Calculations with r2SCAN in VASP 6.6.1 give the surface energy, electron affinity and minimum direct gap of the 14 films that contain selenium collected in the table.

\begin{tabular}{lrrrrr}
\hline
crystal & crystal structure & film & surface energy (J/m²) & electron affinity (eV) & minimum direct gap (eV) \\
\hline
Cd3SeS2(11-20) & P-3m1 & 7.7 Å & 0.626 & 4.8 & 0.588 \\
TlCuSe2(110) & I-42d & 4.1 Å & 0.293 & 4.6 & 0.384 \\
InAgSe2(110) & I-42d & 10.9 Å & 0.345 & 4.6 & 1.317 \\
Hg3Te2Se(100) & I-4m2 & 9.0 Å & 0.143 & 4.4 & 0.793 \\
InCuSe2(110) & I-42d & 6.1 Å & 0.403 & 4.4 & 1.251 \\
Cd5SeS4(11-20) & R3m & 8.3 Å & 0.420 & 4.2 & 2.027 \\
ZrSeO(100) & P4/nmm & 9.1 Å & 0.999 & 4.1 & 1.387 \\
Zn4TeSe2S(100) & I-42m & 8.5 Å & 0.919 & 3.8 & 0.964 \\
Cd2TeSe(11-20) & P3m1 & 6.7 Å & 0.274 & 3.8 & 2.092 \\
MgCdSeS(11-20) & P3m1 & 10.4 Å & 0.431 & 3.7 & 2.474 \\
Pb2TeSe(110) & P4mm & 12.7 Å & 0.167 & 3.6 & 1.103 \\
Pb3TeSe2(001) & Immm & 13.2 Å & 0.337 & 3.6 & 1.251 \\
CdPbSeS(11-20) & R3m & 6.1 Å & 0.370 & 3.3 & 2.349 \\
Na4SeS(101) & P4/mmm & 3.8 Å & 0.291 & 1.4 & 2.734 \\
\hline
\end{tabular}

In this table, electron affinity and surface energy show no clear relation to each other. Looking down the column for surface energy, we find the highest value for ZrSeO(100) (0.999 J/m²) and the lowest for Hg3Te2Se(100) (0.143 J/m²).